**On the density and mean nearest-neighbour distance of crystals of space group C2/m**

The table below lists the density and mean nearest-neighbour distance of 9 crystals of space group C2/m, which I calculated with PBE in VASP 6.6.1. The mean atomic mass is taken from the formula, so it is not a calculated result like the rest of the table.

| crystal | mean atomic mass (u) | density (g/cm³) | mean nearest-neighbour distance (Å) |
|---|---|---|---|
| Te | 128 | 6.428 | 3.097 |
| Li2Ag3F6 | 41 | 5.285 | 2.012 |
| ZrTiH4 | 24 | 4.799 | 1.954 |
| Ir2B3 | 83 | 13.562 | 2.016 |
| Ni3Sn2Sb2 | 94 | 8.351 | 2.595 |
| Al5Co2Rh3 | 56 | 7.272 | 2.513 |
| LiAg4Cl5 | 62 | 4.818 | 2.721 |
| NaMnO2 | 27 | 4.018 | 2.045 |
| Au | 197 | 18.049 | 2.857 |

Broadly, I see mean nearest-neighbour distance and mean atomic mass rising and falling together here, in the sense that a larger mean nearest-neighbour distance tends to come with a higher mean atomic mass. I would point to Al5Co2Rh3 and Ir2B3 as a case that goes against this. Although Al5Co2Rh3 has the larger mean nearest-neighbour distance (2.513 Å, compared with 2.016 Å), its mean atomic mass (56 u) is lower than that of Ir2B3 (83 u). If we sort the table by mean nearest-neighbour distance, ZrTiH4 comes at one end with 1.954 Å and Te at the other with 3.097 Å.